Calculated refractive index at 589 nm and lattice parameter a of crystals of space group Pnma

For 6 crystals of space group Pnma, the refractive index at 589 nm and lattice parameter a were calculated with PBEsol, using VASP. The results are gathered in the table below. The mean atomic mass in the table is not a result of the calculations. It follows directly from the formula.

```
crystal  refractive index at 589 nm  mean atomic mass (u)  a (Å)
GaIr                           3.41                 131.0  6.284
IrSi                           3.98                 110.2  5.533
AlInTe2                        3.45                  99.3  8.220
LaLuO3                         2.29                  72.4  5.981
NiGe                           3.23                  65.7  5.298
LuYO3                          2.23                  62.4  5.830
```

Crystals with a higher mean atomic mass tend to have a higher refractive index at 589 nm as well. GaIr and IrSi are one example that goes against this tendency. GaIr has the higher mean atomic mass (131.0 u against 110.2 u), but its refractive index at 589 nm is lower: 3.41 against 3.98. Among the crystals in the table, IrSi has the highest refractive index at 589 nm (3.98), and LuYO3 has the lowest refractive index at 589 nm (2.23).